# Calculated maximum atomic spin moment and formation energy of crystals of space group C2/c

To get a feel for how such data can be read, we start from a table of 13 crystals of space group C2/c. Their maximum atomic spin moment and formation energy were calculated with PBE in VASP 6.6.1.

```
crystal     max. spin moment of an atom (μB)  formation energy (eV/atom)
FeAg7As4                                2.83                       0.122
CrFeSb8                                 2.76                       0.087
Li3CrGe2                                3.28                      −0.083
VMn2As12                                0.95                      −0.113
Sr2CdNi2                                0.00                      −0.114
Sr2InNi2                                0.00                      −0.183
MnAs2P2                                 1.15                      −0.190
Mn3Cr2B2                                0.00                      −0.269
Co2Ni2B3                                0.00                      −0.286
VFeP8                                   0.75                      −0.305
VMn2P12                                 0.76                      −0.371
Mn2MoP12                                0.00                      −0.379
Zr2CrRe2B6                              0.00                      −0.538
```

If we sort the table by formation energy, FeAg7As4 comes out on top with 0.122 eV/atom, and Zr2CrRe2B6 sits at the bottom with −0.538 eV/atom. As a rule of thumb for this table, a higher formation energy mostly comes with a larger maximum atomic spin moment, even if not every pair of crystals follows it. Not every pair follows the trend, however. Sr2CdNi2 has a higher formation energy than VMn2P12, with −0.114 eV/atom compared with −0.371 eV/atom, but its maximum atomic spin moment of 0.00 μB is smaller than the 0.76 μB of VMn2P12. Averaged over the 3 crystals that contain iron, the formation energy is −0.032 eV/atom. For all the other crystals, the average is −0.253 eV/atom.